Calculations with r2SCAN+rVV10 in VASP 6.6.1 provided the mean nearest-neighbour distance, basal-plane phonon-limited electron mobility at 300 K and density for the 11 crystals of two elements in the following table. For the mobility, the bands were fitted to HSE06 in VASP, and the electron–phonon couplings come from a GGA in Quantum ESPRESSO.

\begin{tabular}{lrrr}
\hline
crystal & mean nearest-neighbour distance (Å) & basal-plane phonon-limited electron mobility at 300 K (cm²/(V s)) & density (g/cm³) \\
\hline
WTe2 (P6\_3/mmc) & 2.72 & 138 & 9.443 \\
WSe2 (P6\_3/mmc) & 2.53 & 194 & 9.152 \\
HfS2 (CdI2 type) & 2.54 & 37 & 6.037 \\
GeSe (P3m1) & 2.55 & 156 & 4.779 \\
SnS2 (CdI2 type) & 2.57 & 63 & 4.394 \\
GeS (P3m1) & 2.41 & 112 & 3.688 \\
SiS2 (CdI2 type) & 2.30 & 138 & 2.796 \\
BS (R-3m) & 1.82 & 187 & 2.604 \\
BN (R3m) & 1.44 & 304 & 2.356 \\
BN (P-6m2) & 1.44 & 50 & 2.346 \\
BN (P6\_3/mmc) & 1.44 & 74 & 2.329 \\
\hline
\end{tabular}

Between basal-plane phonon-limited electron mobility at 300 K and mean nearest-neighbour distance, the table shows no evident trend. The basal-plane phonon-limited electron mobility at 300 K ranges from 37 cm²/(V s) for HfS2 to 304 cm²/(V s) for BN (R3m).